The surface energy, band gap and mean nearest-neighbour distance of films that contain arsenic

I used the unnamed code with r2SCAN to calculate the surface energy, band gap and mean nearest-neighbour distance for 12 films that contain arsenic. The table gives the values I obtained.

```
crystal             crystal structure    film  surface energy (J/m²)  band gap (eV)  mean nearest-neighbour distance (Å)
CdGeAs2(110)                    I-42d   4.2 Å                  0.486           1.16                               2.4118
Al2In3As5(11-20)                  R3m   4.2 Å                  0.517           2.04                               2.4911
KNa2AsO4(100)                   I-42m  11.5 Å                  0.580           3.96                               1.9579
Al2Ga3Sb4As(100)                 Imm2   6.4 Å                  0.643           0.21                               2.5955
GaAlAs2(11-20)                   P3m1   8.0 Å                  0.701           1.81                               2.4198
Ga5As3P2(11-20)                   R3m   7.9 Å                  0.759           1.37                               2.3809
Ca3Ag3SbAs2(10-10)              P-62m   6.2 Å                  0.995           0.00                               2.7531
Hf4BiAsP2(11-20)                P-6m2   3.7 Å                  1.126           0.00                               2.5888
LaAs(110)                   rock salt   6.6 Å                  1.305           0.00                               3.0398
Sc6As2S(010)                     C2/m   3.7 Å                  1.315           0.00                               2.6101
ZrPd7As2(100)                  I4/mmm   4.0 Å                  1.365           0.00                               2.5217
MoAs2(010)                       C2/m   4.9 Å                  1.502           0.00                               2.5553
```

I found the highest surface energy for MoAs2(010), at 1.502 J/m², while the lowest belongs to CdGeAs2(110), at 0.486 J/m². The band gap and the surface energy mostly move in opposite directions: when the band gap is larger, the surface energy is usually lower. I noticed at least one case that does not fit. With 3.96 eV, the band gap of KNa2AsO4(100) is larger than the 1.16 eV of CdGeAs2(110), but the surface energy of KNa2AsO4(100) is higher, at 0.580 J/m² against 0.486 J/m².